Table of band gap and mean nearest-neighbour distance for crystals of space group R3

What follows are calculated band gap and mean nearest-neighbour distance for 18 crystals of space group R3. I did the calculations in CP2K at the optB88-vdW level. The column with the mean atomic mass is taken from the formula, not from the calculations.

| crystal | mean atomic mass (u) | band gap (eV) | mean nearest-neighbour distance (Å) |
|---|---|---|---|
| Hf3Te5Se | 139.2 | 0.00 | 2.810 |
| Hf3Se5S | 106.9 | 0.67 | 2.625 |
| Ti3Te5Se | 95.6 | 0.00 | 2.693 |
| Al2GaInSe6 | 71.2 | 0.00 | 2.585 |
| AgAuTcCl6 | 68.3 | 0.00 | 2.405 |
| ZnHgSn2O6 | 59.9 | 0.54 | 2.095 |
| InAgTcCl6 | 59.2 | 0.00 | 2.477 |
| LuGaO3 | 58.5 | 2.81 | 2.025 |
| Zr3SeS5 | 57.0 | 0.70 | 2.581 |
| CuAgTcCl6 | 53.5 | 0.00 | 2.341 |
| Na2TaNbS6 | 51.2 | 0.92 | 2.410 |
| SiGe | 50.4 | 0.00 | 2.442 |
| NaLiTaNbS6 | 49.6 | 0.88 | 2.388 |
| LiAgTcCl6 | 47.2 | 0.00 | 2.415 |
| GaInO3 | 46.5 | 1.28 | 2.022 |
| ScGaO3 | 32.5 | 3.58 | 1.981 |
| Al8AsP7 | 31.7 | 0.95 | 2.339 |
| Sc3GaO6 | 30.1 | 4.24 | 2.020 |

Although GaInO3 and Sc3GaO6 are about level in mean nearest-neighbour distance, at 2.022 Å and 2.020 Å, they are well apart in band gap, at 1.28 eV and 4.24 eV. I see a general trend: a larger mean nearest-neighbour distance usually comes with a smaller band gap. An exception I noticed is Zr3SeS5: its mean nearest-neighbour distance of 2.581 Å is above the 2.341 Å of CuAgTcCl6, but its band gap, 0.70 eV, is larger than the 0.00 eV I get for CuAgTcCl6. I averaged the band gap separately: 2.49 eV for the 5 crystals that contain oxygen, and 0.32 eV for the rest.